## Calculated mean nearest-neighbour distance, bulk modulus, Young's modulus and density for crystals that contain gallium

Calculations with GFN1-xTB in tblite 0.8.0 provide the mean nearest-neighbour distance, bulk modulus, Young's modulus and density of 11 crystals that contain gallium, which are given in the table below.

| crystal | structure | mean nearest-neighbour distance (Å) | bulk modulus (GPa) | Young's modulus (GPa) | density (g/cm³) |
|---|---|---|---|---|---|
| Al4GaP5 | Imm2 | 2.4039 | 67 | 95.23 | 2.6 |
| Al2Ga2InAs2P3 | Cm | 2.4035 | 68 | 84.73 | 4.0 |
| Al2Ga2As3P | Amm2 | 2.4116 | 63 | 79.80 | 4.2 |
| AlGa5As3P3 | Pm | 2.4303 | 63 | 81.01 | 4.2 |
| AlGa2In2AsP4 | Cm | 2.4255 | 69 | 82.57 | 4.2 |
| GaInP2 | R3m | 2.4521 | 71 | 84.63 | 4.2 |
| Al2Ga2SbAs2P | Aem2 | 2.4336 | 64 | 70.46 | 4.4 |
| Al4Ga3As7 | R3m | 2.4368 | 63 | 74.86 | 4.4 |
| GaIn4AsP4 | R3m | 2.5312 | 66 | 64.67 | 4.7 |
| AlGa5As6 | Pm | 2.4723 | 51 | 68.53 | 4.8 |
| AlGaInAs3 | Cc | 2.4260 | 54 | 57.77 | 5.1 |

The bulk modulus ranges from 51 GPa for AlGa5As6 to 71 GPa for GaInP2. A tendency can be seen in the table: a higher bulk modulus mostly comes with a higher Young's modulus. An exception is GaIn4AsP4. Its bulk modulus of 66 GPa exceeds the 63 GPa of Al2Ga2As3P, but its Young's modulus, 64.67 GPa, is lower than that of Al2Ga2As3P, 79.80 GPa. Of the crystals in the table, 8 contain phosphorus. Their mean bulk modulus is 66 GPa, and that of the others 56 GPa.